The table lists the band gaps of 11 crystals of space group P31m, calculated with PBEsol in FLEUR. Structure relaxation was done separately, with PBE, before these runs. No calculation is needed for the mean atomic mass, since the formula determines it.

| crystal | band gap (eV) | mean atomic mass (u) |
|---|---|---|
| Zr3Hf2NbC3N3 | 0.000 | 66.8 |
| ScAl2In3N6 | 1.198 | 44.0 |
| Al5InN6 | 2.865 | 27.8 |
| Ni2Cu3PtIr3 | 0.000 | 120.0 |
| Sc5AlN6 | 0.695 | 28.0 |
| Zn6Te3Se2S | 0.301 | 80.4 |
| MgZn5O6 | 1.054 | 37.3 |
| B6AsP2N3 | 0.391 | 20.3 |
| AlGa5N6 | 2.041 | 38.3 |
| NiCu3Pt2Ir3 | 0.000 | 135.1 |
| PtBi2 | 0.000 | 204.3 |

Al5InN6 and Sc5AlN6 have nearly the same mean atomic mass, 27.8 u and 28.0 u, but clearly different band gaps: 2.865 eV and 0.695 eV. The mean atomic mass and the band gap tend to move in opposite directions: a higher mean atomic mass usually comes with a smaller band gap. The tendency does not hold for AlGa5N6 and B6AsP2N3. Although AlGa5N6 has a higher mean atomic mass (38.3 u against 20.3 u), its band gap of 2.041 eV is larger than the 0.391 eV of B6AsP2N3. Averaged over the 4 crystals that contain aluminium, the band gap is 1.700 eV. For the rest it is 0.249 eV.